For 11 crystals that contain aluminium, the table gives the densities of states near the Fermi level as calculated with optB88-vdW in SIESTA. All structures used here had previously been relaxed with PBEsol. The column of mean atomic mass is derived from the formula rather than calculated.

```json
[
  {"crystal": "AlNi2PtIr4", "structure": "R-3m", "DOS within 0.2 eV of the Fermi level (states/eV per atom)": 1.3, "mean atomic mass (u)": 139},
  {"crystal": "Al2CoPt3", "structure": "P4mm", "DOS within 0.2 eV of the Fermi level (states/eV per atom)": 0.7, "mean atomic mass (u)": 116},
  {"crystal": "Al4NiPtIr2", "structure": "Pm", "DOS within 0.2 eV of the Fermi level (states/eV per atom)": 0.4, "mean atomic mass (u)": 93},
  {"crystal": "Nb3Al", "structure": "Pm-3n", "DOS within 0.2 eV of the Fermi level (states/eV per atom)": 1.5, "mean atomic mass (u)": 76},
  {"crystal": "TiAlRu2", "structure": "Heusler", "DOS within 0.2 eV of the Fermi level (states/eV per atom)": 0.9, "mean atomic mass (u)": 69},
  {"crystal": "TiTaAl6", "structure": "P-6m2", "DOS within 0.2 eV of the Fermi level (states/eV per atom)": 0.6, "mean atomic mass (u)": 49},
  {"crystal": "CaAl2Ge2", "structure": "P-3m1", "DOS within 0.2 eV of the Fermi level (states/eV per atom)": 0.1, "mean atomic mass (u)": 48},
  {"crystal": "NbAl3", "structure": "I4/mmm", "DOS within 0.2 eV of the Fermi level (states/eV per atom)": 0.1, "mean atomic mass (u)": 43},
  {"crystal": "Al4Co", "structure": "I4/m", "DOS within 0.2 eV of the Fermi level (states/eV per atom)": 0.5, "mean atomic mass (u)": 33},
  {"crystal": "CaAl2Si2", "structure": "P-3m1", "DOS within 0.2 eV of the Fermi level (states/eV per atom)": 0.1, "mean atomic mass (u)": 30},
  {"crystal": "Al2CuB6", "structure": "C2/m", "DOS within 0.2 eV of the Fermi level (states/eV per atom)": 0.2, "mean atomic mass (u)": 20}
]
```

On the whole, the density of states near the Fermi level rises with the mean atomic mass, though not in every case. A counterexample is Al2CoPt3, whose mean atomic mass of 116 u is higher than the 76 u of Nb3Al, while its density of states near the Fermi level, 0.7 states/eV per atom, is lower than the 1.5 states/eV per atom found for Nb3Al.